A table of crystals of space group P-62m that contain boron with their volume per atom and maximum atomic spin moment

Calculations with PBE in VASP 6.6.1 supply the volume per atom and maximum atomic spin moment of 8 crystals of space group P-62m that contain boron, and these values make up the table below. The mean atomic mass requires no calculation of the kind described above, since it is fixed by the formula.

```
crystal    mean atomic mass (u)  volume per atom (Å³)  max. spin moment of an atom (μB)
V4BAsP                     45.8                 12.74                              0.00
TiCrCo2B2                  39.9                  9.69                              0.61
V2Cr2BP2                   39.8                 11.68                              0.23
Ni6Sn5B2                   74.4                 14.95                              0.00
Mn3Pd9B5                   69.2                 12.64                              3.94
Co6Pb5B2                  108.6                 15.77                              0.00
Co6Sn5B2                   74.5                 14.30                              0.00
VCrIr2B2                   84.8                 10.86                              0.08
```

The volume per atom is largest for Co6Pb5B2, which reaches 15.77 Å³, and smallest for TiCrCo2B2, which has 9.69 Å³. A larger volume per atom is generally accompanied by a smaller maximum atomic spin moment in this table.

One exception is Mn3Pd9B5. Its volume per atom of 12.64 Å³ exceeds the 10.86 Å³ of VCrIr2B2, while its maximum atomic spin moment, at 3.94 μB, is larger than that of VCrIr2B2, at 0.08 μB. Grouping the table, we obtain a mean volume per atom of 10.74 Å³ for the 3 crystals that contain chromium and of 14.08 Å³ for all others.